## Crystals that contain germanium: minimum optical phonon frequency, maximum zone-centre phonon frequency without LO shift and mean nearest-neighbour distance

Table below has 8 crystals that contain germanium. Columns: minimum optical phonon frequency, maximum zone-centre phonon frequency without LO shift and mean nearest-neighbour distance. All values calculated with LAK in VASP.

| crystal | structure | min. optical phonon at Γ (cm⁻¹) | max. phonon at Γ, no LO shift (cm⁻¹) | mean nearest-neighbour distance (Å) |
|---|---|---|---|---|
| HfSi2GeO8 | Immm | 75.43 | 938 | 1.829 |
| MgGeN2 | P3m1 | 172.01 | 834 | 1.892 |
| Zr3GeO8 | P-43m | 143.57 | 763 | 1.981 |
| TiGeO3 | cubic perovskite | -249.49 | 556 | 2.112 |
| SiGe | R-3m | 104.98 | 486 | 2.417 |
| HfNiGe | half-Heusler | 190.28 | 249 | 2.546 |
| TiPtGe | half-Heusler | 210.10 | 254 | 2.598 |
| SiGeSn2 | P3m1 | 48.90 | 336 | 2.665 |

Maximum zone-centre phonon frequency without LO shift and mean nearest-neighbour distance tend to move in opposite directions here. There are exceptions. Not all pairs follow. For SiGeSn2, maximum zone-centre phonon frequency without LO shift is 336 cm⁻¹ and mean nearest-neighbour distance is 2.665 Å. For HfNiGe, maximum zone-centre phonon frequency without LO shift is 249 cm⁻¹ and mean nearest-neighbour distance is 2.546 Å. So the higher maximum zone-centre phonon frequency without LO shift comes with the larger mean nearest-neighbour distance here. Average maximum zone-centre phonon frequency without LO shift: 752 cm⁻¹ over the 3 crystals that contain oxygen, 432 cm⁻¹ over all others. The maximum zone-centre phonon frequency without LO shift of HfSi2GeO8 is the highest here, 938 cm⁻¹. That of HfNiGe is the lowest, 249 cm⁻¹. Negative values in the phonon table are imaginary frequencies. The structure is not stable in this form.